**Computed distance to the site's neighbours and change in volume per atom of selected point defects in crystals that contain tin**

The table lists the distance to the site's neighbours and change in volume per atom of 10 point defects in crystals that contain tin, calculated with PET-OMat-S+D3(BJ) in UPET.

| crystal | crystal structure | defect | mean distance to neighbours (Å) | change in volume (%) |
|---|---|---|---|---|
| ZnSnN2 | R3m | Sb-doped, cell of 28 atoms | 2.056 | 0.47 |
| Zn2GeSnN4 | Pc | Ga-doped, cell of 32 atoms | 1.942 | 0.35 |
| Sn3Se5S | P3m1 | Cl-doped, cell of 36 atoms | 2.812 | 0.29 |
| Zr2Sn2SeS7 | P3m1 | 16.7% Sb | 2.627 | −0.07 |
| SiGeSn2O8 | Cmm2 | Sb-doped, cell of 48 atoms | 2.006 | −0.28 |
| HfSn2SeS5 | P3m1 | Cl-doped, cell of 36 atoms | 2.742 | −1.12 |
| GeSnSe3S | P3m1 | P-doped, cell of 24 atoms | 2.459 | −1.66 |
| ZnSnO3 | R3c | Al-doped, cell of 40 atoms | 1.969 | −2.12 |
| SnSeS | P6_3mc | 12.5% Sb, +1.6% biaxial strain in the (0001) plane | 2.941 | −2.19 |
| MgSnO2 | Pm | Al-doped, cell of 24 atoms | 1.881 | −11.91 |

The values show no clear connection between distance to the site's neighbours and change in volume per atom. The largest distance to the site's neighbours in the table is that of SnSeS with 12.5% Sb, 2.941 Å, and the smallest is that of Al-doped MgSnO2, 1.881 Å.